The table below lists the mean nearest-neighbour distance and elastic constant C13 of 14 crystals of space group P3m1. I calculated all values with PBE+D3(BJ) in VASP.

| crystal | mean nearest-neighbour distance (Å) | C13 (GPa) |
|---|---|---|
| HgPb2TeS2 | 2.765 | 7.17 |
| ZrAsBr | 2.686 | 8.98 |
| HfPI | 2.675 | 7.70 |
| ZrHfSeS3 | 2.568 | 9.03 |
| TaPbPCl | 2.540 | 7.71 |
| Nb2TeS3 | 2.518 | 15.74 |
| TiPBr | 2.483 | 8.40 |
| PtSnS4 | 2.482 | 18.16 |
| PtSeS | 2.450 | 39.17 |
| Re2SeS3 | 2.415 | 33.92 |
| Ga2SeS | 2.408 | 11.50 |
| Al2SeS | 2.382 | 9.95 |
| BeCdSeS | 2.278 | 41.64 |
| ScGaO3 | 1.926 | 45.83 |

The elastic constants C13 range from 7.17 GPa for HgPb2TeS2 up to 45.83 GPa for ScGaO3. The mean nearest-neighbour distance and the elastic constant C13 largely move against each other: the larger the one, the lower the other, as a rule. PtSnS4 and Al2SeS break the pattern. With 2.482 Å, PtSnS4 has the larger mean nearest-neighbour distance (against 2.382 Å for Al2SeS), while its elastic constant C13 of 18.16 GPa is higher than the 9.95 GPa of Al2SeS. Nearly equal mean nearest-neighbour distances need not mean similar elastic constants C13. Re2SeS3 has 2.415 Å and 33.92 GPa, Al2SeS has 2.382 Å and 9.95 GPa. On average, the elastic constant C13 is 7.94 GPa for the 3 crystals that contain phosphorus and 21.92 GPa for the rest.